### Calculated elastic constant C44, bulk modulus and shear modulus of crystals that contain antimony

Calculated values of elastic constant C44, bulk modulus and shear modulus are given below for 13 crystals that contain antimony. All were obtained with rev-vdW-DF2 in CP2K.

| crystal | structure | C44 (GPa) | bulk modulus (GPa) | shear modulus (GPa) |
|---|---|---|---|---|
| ScGe2SbTe5 | R3m | 10.60 | 31 | 15.07 |
| K2Sn2SbP | P3m1 | 16.01 | 25 | 15.40 |
| InSb | zinc blende | 22.38 | 37 | 17.44 |
| YSb | rock salt | 25.30 | 63 | 38.41 |
| InBSbN | P3m1 | 26.05 | 83 | 42.26 |
| BiSbSe3 | R3m | 26.11 | 37 | 23.09 |
| Sb2Se3 | R-3m | 26.99 | 38 | 24.32 |
| Sb2S3 | R-3m | 27.51 | 41 | 26.58 |
| AlGaSbAs | R3m | 28.32 | 53 | 31.33 |
| SnBiSbTe4 | R3m | 29.36 | 33 | 21.32 |
| AlSb | zinc blende | 36.53 | 49 | 28.86 |
| ScPtSb | half-Heusler | 60.20 | 115 | 53.37 |
| ScNiSb | half-Heusler | 64.22 | 105 | 66.23 |

At the ends of the range of the elastic constant C44 stand ScNiSb (64.22 GPa) and ScGe2SbTe5 (10.60 GPa). Crystals with a higher elastic constant C44 tend to have a higher shear modulus as well, though not without exceptions. An exception is seen for SnBiSbTe4 and YSb: SnBiSbTe4 has the higher elastic constant C44 of the two (29.36 GPa against 25.30 GPa), yet its shear modulus is lower (21.32 GPa against 38.41 GPa). Among the 3 crystals that contain scandium, the elastic constant C44 averages 45.01 GPa, against 26.46 GPa among the others.